Below are the calculated change in volume per atom, distance to the site's neighbours and density of states near the Fermi level of 13 point defects in crystals that contain titanium. All values were obtained with HSE06 in the unnamed code.

```
crystal	crystal structure	defect	change in volume (%)	mean distance to neighbours (Å)	DOS within 0.4 eV of the Fermi level (states/eV per atom)
Ti4As3	I-43d	V-doped, cell of 28 atoms	-0.47	2.6706	0.567
Ti10Ga6C	P-31m	10% Ta	0.55	2.6975	0.569
Ti3Au	Pm-3n	Pd-doped, cell of 64 atoms	-0.16	2.8194	0.654
TiAlCu2	Heusler	Ge-doped, cell of 32 atoms	-0.07	2.6223	0.344
Ti	hcp	5.56% Sr	5.41	3.0582	0.730
TiAu	P4/nmm	6.25% Ag	0.00	2.9827	0.384
Ti2Cu	I4/mmm	Ta-doped, cell of 27 atoms	0.40	2.8202	0.447
Ti2Pd	I4/mmm	Hf-doped, cell of 27 atoms	1.36	2.9749	0.511
TiPd3	P6_3/mmc	8.33% Au	1.29	2.7755	0.376
Ti2In5	P4/mbm	12.5% Zr	1.35	3.0531	0.490
Ti2Rh	I4/mmm	5.56% Nb	0.51	2.8978	0.344
Ti4Co7Ge6	Im-3m	Si-doped, cell of 34 atoms	-0.51	2.2832	0.576
TiAl3	I4/mmm	8.33% Hg	2.10	2.8435	0.332
```

The distance to the site's neighbours ranges from 2.2832 Å for Si-doped Ti4Co7Ge6 to 3.0582 Å for Ti with 5.56% Sr. Where the distance to the site's neighbours is larger, the change in volume per atom is usually larger as well. The tendency does not hold for TiAu with 6.25% Ag and TiPd3 with 8.33% Au. Although TiAu with 6.25% Ag has the larger distance to the site's neighbours, 2.9827 Å compared with 2.7755 Å, its change in volume per atom of 0.00 % is smaller than the 1.29 % of TiPd3 with 8.33% Au. The tendency also fails for Pd-doped Ti3Au relative to Ti10Ga6C with 10% Ta. With a larger distance to the site's neighbours of 2.8194 Å compared with 2.6975 Å, Pd-doped Ti3Au nevertheless shows a smaller change in volume per atom, −0.16 % against 0.55 %. Although Ti with 5.56% Sr and Ti2In5 with 12.5% Zr differ little in distance to the site's neighbours, with 3.0582 Å and 3.0531 Å, the change in volume per atom is 5.41 % for Ti with 5.56% Sr and 1.35 % for Ti2In5 with 12.5% Zr.